The effective hole mass, band gap and volume per atom shown here for 9 crystals of space group P-43m were not measured but calculated, with r2SCAN as implemented in VASP.

```
crystal      hole mass (mₑ)  band gap (eV)  volume per atom (Å³)
MgBe3Te4              0.352          2.522                  25.4
Mg4Te3Se              0.482          2.716                  31.7
Ti4CoIr3Sb4           0.584          1.133                  18.7
Ti4Co3IrSb4           0.664          0.900                  17.4
Cu3AgBr4              0.673          0.812                  24.4
V4Fe4Bi3As            1.056          0.523                  16.2
ZrTi3Co4Sb4           1.220          1.140                  17.2
Na3SrYSe4             1.270          2.979                  32.3
Ti3SiC4               1.317          1.020                  12.5
```

A tendency was apparent for the volume per atom to be larger in crystals whose band gap was larger. An exception to this tendency was ZrTi3Co4Sb4: its band gap was larger than that of Cu3AgBr4 (1.140 eV against 0.812 eV), yet its volume per atom was smaller (17.2 Å³ against 24.4 Å³).

Of the crystals in the table, Na3SrYSe4 had the largest band gap, at 2.979 eV, and V4Fe4Bi3As the smallest, at 0.523 eV. A mean band gap of 1.048 eV was found for the 4 crystals that contain titanium, and one of 1.910 eV for the rest.